Calculations with optB88-vdW in SIESTA 5.4.2 supplied the band gaps shown below for 13 crystals that contain silicon. All structures used here had first been relaxed with PBE+D3(BJ). The mean atomic mass requires no calculation beyond the formula itself.

| crystal | mean atomic mass (u) | band gap (eV) |
|---|---|---|
| Si2CO2 (I-4m2) | 20.0 | 2.715 |
| Si3GeC2O4 (C2) | 24.5 | 2.331 |
| SiGeCO2 (C222_1) | 28.9 | 2.059 |
| SiGe3C2O4 (C2) | 33.4 | 1.606 |
| SiGeN2 (P3m1) | 32.2 | 1.532 |
| MgAl2SiO6 (P-3m1) | 20.2 | 1.370 |
| SiGeP2 (P3m1) | 40.7 | 1.015 |
| Al2CdSiO6 (P-3m1) | 29.0 | 0.385 |
| SiGeSb2 (R3m) | 86.1 | 0.000 |
| SiPbSb2 (R3m) | 119.7 | 0.000 |
| HgSiSb2 (R3m) | 118.0 | 0.000 |
| Al2CuSiO6 (P-3m1) | 24.2 | 0.000 |
| MgSiSb2 (R3m) | 74.0 | 0.000 |

With a mean atomic mass of 24.5 u, Si3GeC2O4 nearly matches Al2CuSiO6 (24.2 u). Its band gap of 2.331 eV, however, is clearly different from the 0.000 eV of Al2CuSiO6. The mean atomic mass and the band gap broadly move in opposite directions: where the former is higher, the latter is usually smaller. Compared with Al2CuSiO6, SiGe3C2O4 has the higher mean atomic mass (33.4 u against 24.2 u) and yet the larger band gap (1.606 eV against 0.000 eV). Another exception concerns SiGeCO2 and MgAl2SiO6. Of the two, SiGeCO2 has the higher mean atomic mass, 28.9 u as opposed to 20.2 u, whereas its band gap is larger: 2.059 eV for SiGeCO2 and 1.370 eV for MgAl2SiO6. A mean band gap of 2.178 eV is found for the 4 crystals that contain carbon, and one of 0.478 eV for the remainder.